## Point defects in crystals that contain arsenic compared by distance to the site's neighbours and change in volume per atom

Take 11 point defects in crystals that contain arsenic. Their distance to the site's neighbours and change in volume per atom were worked out with LDA in the unnamed code, and that is what the table shows.

| crystal | crystal structure | defect | mean distance to neighbours (Å) | change in volume (%) |
|---|---|---|---|---|
| Al3GaIn2As6 | C2/m | Cd-doped, cell of 36 atoms | 2.87 | -0.35 |
| PdAs2 | C2/c | Au-doped, cell of 54 atoms | 2.48 | 0.37 |
| GaAlAs2 | Cm | Si-doped, cell of 24 atoms | 2.39 | 0.00 |
| PdAsP | Cc | 25% Ag | 2.45 | 2.10 |
| Al5GaAs3P2N | Cm | Sb-doped, cell of 36 atoms | 2.53 | 2.16 |
| Al3Ga3Sb5As | Cm | Te-doped, cell of 24 atoms | 2.72 | 0.94 |
| GaAs | wurtzite | Ge-doped, cell of 48 atoms | 2.47 | 0.84 |
| ZrHfAs3Se | Cmm2 | Si-doped, +3% biaxial strain in the (110) plane, cell of 24 atoms | 2.83 | -0.22 |
| Al2AsP | P3m1 | Be-doped, cell of 48 atoms | 2.23 | -1.18 |
| Ga2AsP | R3m | Si-doped, cell of 32 atoms | 2.35 | -0.29 |
| Nb4AsP3 | Cm | Sn-doped, +1% biaxial strain in the (001) plane, cell of 24 atoms | 2.66 | 1.84 |

As far as this table goes, the distance to the site's neighbours and the change in volume per atom have no clear connection. Of all the crystals here, the change in volume per atom is largest for Sb-doped Al5GaAs3P2N (2.16 %) and smallest for Be-doped Al2AsP (-1.18 %).